Calculated here with PBEsol in VASP 6.6.1: formation energy and density of 10 crystals of space group Imm2 that contain nitrogen, one row per crystal.

```
crystal	formation energy (eV/atom)	density (g/cm³)
TiW3N2	-0.624	14.720
Ta5MoC3N3	-0.754	13.021
HfNbWN3	-1.089	12.887
TiVWN3	-1.086	9.673
TiMo3N2	-0.752	8.617
TiCr3N2	-0.712	6.427
AlGa4In2N7	-0.537	6.106
Al2Ga3Sb3N2	-0.108	5.417
Ga7As2P3N2	-0.241	5.025
In7P6N	-0.128	5.017
```

On the whole, formation energy and density move in opposite directions. Where the formation energy is higher, the density is mostly lower. Not every pair follows the tendency. The formation energy of TiW3N2 is higher than that of TiVWN3 (−0.624 eV/atom versus −1.086 eV/atom), while its density of 14.720 g/cm³ is higher than the 9.673 g/cm³ of TiVWN3.

Al2Ga3Sb3N2 has the highest formation energy of the set, −0.108 eV/atom, while the lowest formation energy is that of HfNbWN3, −1.089 eV/atom. The series TiCr3N2 −0.712 eV/atom, TiMo3N2 −0.752 eV/atom, TiW3N2 −0.624 eV/atom changes one element down a group, but the formation energy does not move in one direction throughout.